# A table of band gaps for crystals that contain indium

For this exercise we took 10 crystals that contain indium and calculated their band gaps with LDA, using VASP 6.6.1. The results are in the table. As a first step, done beforehand, the crystal structures had been relaxed with r2SCAN+D3(BJ). Unlike the other columns, the mean atomic mass needed no calculation. We worked it out from the formula.

| crystal | structure | mean atomic mass (u) | band gap (eV) |
|---|---|---|---|
| InB3N4 | Imm2 | 25.41 | 0.00 |
| Ga2In2AsN3 | P3m1 | 60.75 | 0.00 |
| Ga5InSe6 | Cm | 78.11 | 0.59 |
| AlGa2In3Se3S3 | Cm | 70.33 | 0.67 |
| In2SeS | Cm | 85.17 | 1.03 |
| Al4Ga2In2Te3Se5 | Pm | 78.42 | 0.72 |
| Al2InB3N6 | P-6m2 | 23.77 | 0.00 |
| ZnIn2S4 | P6_3mc | 60.47 | 0.20 |
| In2TeSe | C2/m | 109.05 | 0.47 |
| AlGa2In5Te3Se5 | Pm | 94.89 | 0.24 |

The band gap and the mean atomic mass tended to move together. Crystals whose band gap was larger mostly had a mean atomic mass that was higher. The trend breaks for AlGa2In3Se3S3 and AlGa2In5Te3Se5. Although the band gap of AlGa2In3Se3S3 is larger (0.67 eV, compared with 0.24 eV for AlGa2In5Te3Se5), the mean atomic mass of AlGa2In3Se3S3 is lower (70.33 u, compared with 94.89 u). The 6 crystals that contain selenium had a mean band gap of 0.62 eV. For the other crystals the mean was 0.05 eV.